## Computed longitudinal speed of sound, elastic constant C33, volume per atom and elastic constant C12 for crystals that contain antimony

Using LDA in SIESTA, we calculated the longitudinal speed of sound, elastic constant C33, volume per atom and elastic constant C12 of 10 crystals that contain antimony, and the results are listed below.

| crystal | longitudinal speed of sound (km/s) | C33 (GPa) | volume per atom (Å³) | C12 (GPa) |
|---|---|---|---|---|
| GaInSb2 (R3m) | 3.8 | 96 | 31.1 | 32.93 |
| GaPb2SbO6 (P4/mmm) | 5.7 | 285 | 12.4 | 101.18 |
| Ca2MgSbN (P4/mmm) | 6.2 | 149 | 19.7 | 17.47 |
| GeSb2O6 (P-31m) | 5.5 | 109 | 13.0 | 133.17 |
| Mg3Sb2 (P-3m1) | 4.3 | 84 | 25.4 | 43.08 |
| Sn2SbBr (P-6m2) | 3.3 | 73 | 30.3 | 31.07 |
| AlIn2Sb2P (I-4m2) | 4.3 | 83 | 29.1 | 25.09 |
| B2SbAs (P-4m2) | 6.6 | 231 | 15.6 | 21.20 |
| Ba2GaSbO6 (P4/mmm) | 6.5 | 252 | 13.0 | 90.97 |
| Al2InSb3 (I-4m2) | 4.3 | 78 | 30.3 | 24.35 |

There is a general tendency for the elastic constant C33 to be higher in crystals whose longitudinal speed of sound is higher. Counterexample: AlIn2Sb2P, longitudinal speed of sound 4.3 km/s, elastic constant C33 83 GPa, against GaInSb2, longitudinal speed of sound 3.8 km/s, elastic constant C33 96 GPa. The longitudinal speed of sound is higher for AlIn2Sb2P, the elastic constant C33 lower. Of the crystals listed, 3 contain oxygen. Their mean elastic constant C33 is 215 GPa, while the others have a mean of 113 GPa. The table spans elastic constant C33 values from 73 GPa for Sn2SbBr up to 285 GPa for GaPb2SbO6. As is usual for LDA, volumes run slightly small and densities therefore slightly high. Calculations of this kind say nothing about whether all these crystals can be made. Some of them exist only as predictions.